### Calculated band gaps of crystals that contain sulfur

The table below lists the band gaps of 10 crystals that contain sulfur, calculated with PBE+D3(BJ) in GPAW 26.7.0. All calculations were performed on structures that had been relaxed beforehand with PBEsol. Mean atomic masses are included for reference. They follow from the formula and are not outputs of the calculations.

| crystal | band gap (eV) | mean atomic mass (u) |
|---|---|---|
| LiAlS2 (Pmmm) | 0.667 | 24.5 |
| LiGa2CuS4 (Ama2) | 0.580 | 42.3 |
| Mg3TeS2 (P31m) | 2.211 | 44.1 |
| LiInS2 (Pmmm) | 0.248 | 46.5 |
| Ca2Cd2SO3 (P4/mmm) | 0.000 | 48.1 |
| InSbS4 (Cmmm) | 0.000 | 60.8 |
| AgS (C2/c) | 0.000 | 70.0 |
| Ag3SbS3 (R3c) | 0.462 | 77.4 |
| Ba2AuSbS4 (Pmmm) | 0.000 | 90.2 |
| Hg3SeS2 (P3m1) | 0.000 | 124.1 |

There is a general tendency for the band gap to be smaller in crystals with a higher mean atomic mass. One departure from the trend concerns Ag3SbS3 and Ca2Cd2SO3. With a mean atomic mass of 77.4 u, Ag3SbS3 lies above Ca2Cd2SO3 at 48.1 u, but its band gap, 0.462 eV, is larger than that of Ca2Cd2SO3, 0.000 eV.